For 9 crystals of space group C2/m, the effective electron mass and band gap were calculated with r2SCAN using VASP 6.6.1. The results are collected in the following table. All calculations were performed on structures that had been relaxed beforehand with PBE. The mean atomic mass listed in the table is not a result of the calculations but follows directly from the chemical formula. The calculations give no indication of whether each of these crystals can be produced. Some of them have so far been described only in theory.

| crystal | mean atomic mass (u) | electron mass (mₑ) | band gap (eV) |
|---|---|---|---|
| CsLuS2O8 | 41.7 | 0.56 | 6.22 |
| Li2AlGaO4 | 21.8 | 0.47 | 5.26 |
| Mg4ZnO5 | 24.3 | 0.34 | 4.06 |
| Si6GeSnO16 | 25.7 | 0.44 | 3.89 |
| TiO2 | 26.6 | 2.12 | 3.13 |
| Mg4ZnS5 | 32.3 | 0.39 | 2.42 |
| NaCrS2 | 34.8 | 0.69 | 1.58 |
| Mg4ZnSe5 | 55.7 | 0.31 | 1.56 |
| LuFeAg2O4 | 63.8 | 1.31 | 0.93 |

Of the crystals in the table, TiO2 has the largest effective electron mass at 2.12 mₑ, and Mg4ZnSe5 the smallest at 0.31 mₑ. In this table, the effective electron mass shows no clear dependence on the mean atomic mass. Along the series Mg4ZnO5 0.34 mₑ, Mg4ZnS5 0.39 mₑ, Mg4ZnSe5 0.31 mₑ, in which a single element is exchanged for the one below it in its group, the effective electron mass shows no steady trend. Dividing the table into the 3 crystals that contain zinc and the remainder gives mean effective electron masses of 0.35 mₑ and 0.93 mₑ, respectively.